Table of crystals of four elements with band gap, elastic constant C11, basal-plane lattice thermal conductivity at 300 K and volume per atom

The table below lists the band gap, elastic constant C11, basal-plane lattice thermal conductivity at 300 K and volume per atom of 8 crystals of four elements, all calculated with PBEsol in VASP 6.6.1.

```
crystal             band gap (eV)  C11 (GPa)  basal-plane lattice thermal conductivity at 300 K (W/(m K))  volume per atom (Å³)
Ba2HfTiO6 (P4mm)            2.416        317                                                         6.39                 13.61
ScAlIn2N4 (R3m)             1.531        378                                                         7.27                 11.17
Sc2Ga3InN6 (P-3m1)          1.375        400                                                         6.77                 10.53
AlGaAg2O4 (P-3m1)           1.094        270                                                        27.46                 11.44
YScGaN3 (P3m1)              0.712        347                                                         5.86                 11.60
GaInBP3 (P3m1)              0.212        138                                                         8.81                 18.77
Cd5TeSeS3 (R3m)             0.000         76                                                         3.84                 27.21
AlGa2In2Sb5 (R3m)           0.000         83                                                        11.36                 31.17
```

On the whole, elastic constant C11 and volume per atom move in opposite directions here. Where the elastic constant C11 is higher, the volume per atom is usually smaller. Compare Ba2HfTiO6 with AlGaAg2O4. Although Ba2HfTiO6 has the higher elastic constant C11, 317 GPa against 270 GPa, its volume per atom of 13.61 Å³ is larger than that of AlGaAg2O4, 11.44 Å³. Among the 3 crystals that contain scandium, the mean elastic constant C11 is 375 GPa. The remaining crystals give 177 GPa.